### Table of mean nearest-neighbour distance and surface energy for a set of films that contain bismuth

Calculations with PBEsol in GPAW 26.7.0 have now been completed for 14 films that contain bismuth, and the table presents the resulting mean nearest-neighbour distance and surface energy.

| crystal | crystal structure | film | mean nearest-neighbour distance (Å) | surface energy (J/m²) |
|---|---|---|---|---|
| CsNa2Bi(110) | Heusler | 8.6 Å | 3.3865 | 0.301 |
| AgBiS2(11-20) | R-3m | 4.0 Å | 2.4147 | 0.326 |
| BiF3(010) | Pnma | 10.8 Å | 2.2769 | 0.341 |
| NbVBi2O8(100) | I-4m2 | 3.7 Å | 1.8501 | 0.370 |
| NaBiS2(11-20) | R-3m | 8.0 Å | 2.6209 | 0.446 |
| Ba2Bi(100) | I4/mmm | 7.8 Å | 3.5508 | 0.468 |
| Bi2TeO2(101) | I4/mmm | 7.6 Å | 2.3495 | 0.488 |
| AlInBiP(11-20) | R3m | 6.5 Å | 2.4932 | 0.546 |
| ScBi(001) | rock salt | 11.9 Å | 2.9327 | 0.571 |
| BaLiBi(11-20) | P-6m2 | 7.3 Å | 2.9512 | 0.674 |
| CaBi2(001) | Cmcm | 6.8 Å | 3.2398 | 0.711 |
| GaRu2Bi(001) | P2_1 | 15.2 Å | 2.5712 | 1.002 |
| InCoAuBi(010) | Pmn2_1 | 14.2 Å | 2.6441 | 1.025 |
| Mn2BiAs(11-20) | P-6m2 | 5.7 Å | 2.5278 | 1.096 |

Among all entries, the surface energy is highest for Mn2BiAs(11-20), with 1.096 J/m², and lowest for CsNa2Bi(110), with 0.301 J/m². For these crystals, surface energy and mean nearest-neighbour distance appear to vary independently of each other.